### Table of volume per atom, elastic constant C11, bulk modulus and density for crystals of two elements

Listed below are 8 crystals of two elements with their volume per atom, elastic constant C11, bulk modulus and density, as obtained from revPBE calculations in the unnamed plane-wave code. revPBE usually gives volumes slightly larger than measured, and so densities slightly too low.

\begin{tabular}{lrrrr}
\hline
crystal & volume per atom (Å³) & C11 (GPa) & bulk modulus (GPa) & density (g/cm³) \\
\hline
TiN (rock salt) & 9.7 & 555 & 266.9 & 5.29 \\
ZrN (rock salt) & 12.3 & 510 & 241.5 & 7.13 \\
HfIr3 (Cu3Au type) & 15.8 & 399 & 268.1 & 19.87 \\
ZrIr3 (Cu3Au type) & 15.9 & 393 & 260.7 & 17.46 \\
CrN (rock salt) & 9.2 & 368 & 201.7 & 5.99 \\
CoSi2 (fluorite) & 13.0 & 230 & 172.9 & 4.91 \\
AlP (wurtzite) & 21.2 & 146 & 79.9 & 2.27 \\
AlAs (wurtzite) & 23.9 & 121 & 64.5 & 3.54 \\
\hline
\end{tabular}

At the upper end of the range of elastic constant C11 lies TiN with 555 GPa. At the lower end lies AlAs with 121 GPa. Crystals with a higher bulk modulus tend to have a higher elastic constant C11 as well. An exception to this tendency is HfIr3: its bulk modulus is higher than that of TiN (268.1 GPa against 266.9 GPa), yet its elastic constant C11 is lower (399 GPa against 555 GPa).